Calculated volume per atom and band gap of crystals that contain aluminium

Calculations were carried out with VASP 6.6.1 at the PBE+D3(BJ) level for 12 crystals that contain aluminium. The volume per atom and band gap obtained are listed below. Unlike the other quantities, the mean atomic mass follows from the composition alone and was not obtained from the calculations.

| crystal | structure | volume per atom (Å³) | mean atomic mass (u) | band gap (eV) |
|---|---|---|---|---|
| GaAlN2 | Amm2 | 12.492 | 31 | 1.6 |
| Al4SeS3 | P-3m1 | 22.147 | 35 | 1.3 |
| Al4In4Se5S3 | Pm | 25.803 | 66 | 1.1 |
| BaAlGeH | P3m1 | 20.878 | 59 | 0.7 |
| AlBP2 | R3m | 15.684 | 25 | 0.4 |
| LiAlBrN | R3m | 17.523 | 32 | 0.0 |
| AlB2P3 | P-6m2 | 15.364 | 24 | 0.0 |
| AlB7As8 | Pmm2 | 18.331 | 44 | 0.0 |
| YAl2BN4 | Amm2 | 13.643 | 26 | 0.0 |
| AlAgO2 | P4/mmm | 12.184 | 42 | 0.0 |
| AlIn7P8 | P-6m2 | 27.662 | 67 | 0.0 |
| AlB4As5 | Fmm2 | 16.060 | 44 | 0.0 |

- The largest volume per atom in the table is found for AlIn7P8 (27.662 Å³), and the smallest for AlAgO2 (12.184 Å³).
- Crystals with a higher mean atomic mass tend to have a larger volume per atom as well.
- A departure from this tendency is seen for AlAgO2 and AlBP2. Although the mean atomic mass of AlAgO2 (42 u) is higher than that of AlBP2 (25 u), its volume per atom is smaller, at 12.184 Å³ against 15.684 Å³.
- A further exception is observed for AlB4As5 and Al4SeS3: the mean atomic mass of AlB4As5 is higher (44 u against 35 u), but its volume per atom is smaller than that of Al4SeS3 (16.060 Å³ against 22.147 Å³).
- The 3 crystals that contain nitrogen have a mean volume per atom of 14.553 Å³, while the mean for the others is 19.346 Å³.

Band gaps obtained with PBE+D3(BJ) usually fall below the measured values.